## Crystals that contain aluminium: Fermi velocity and volume per atom

For 7 crystals that contain aluminium we calculated the Fermi velocity and volume per atom with PBE in VASP 6.6.1, and the results are gathered in the table below.

```
crystal,mean Fermi velocity (×10⁵ m/s),volume per atom (Å³)
TiAlNi2 (Heusler),3.02,12.809
MnAl (P4/mmm),4.63,13.220
AlMo (P4/mmm),6.60,15.393
Al3Pt (P2/m),6.47,16.839
Al2Sn (Immm),13.90,20.799
AlSn (CsCl type),13.19,22.736
Al2Pb (Immm),12.07,22.940
```

The volume per atom ranges from 12.809 Å³ for TiAlNi2 up to 22.940 Å³ for Al2Pb. Sorting the table by volume per atom shows the Fermi velocity mostly rising with it, so crystals with a larger volume per atom usually have a higher Fermi velocity. The tendency does not hold for Al2Pb and Al2Sn. Although the volume per atom of Al2Pb is larger (22.940 Å³ against 20.799 Å³), its Fermi velocity is lower than that of Al2Sn (12.07 ×10⁵ m/s against 13.90 ×10⁵ m/s).

It is worth remembering that PBE usually overestimates volumes slightly, and the densities are correspondingly slightly too low.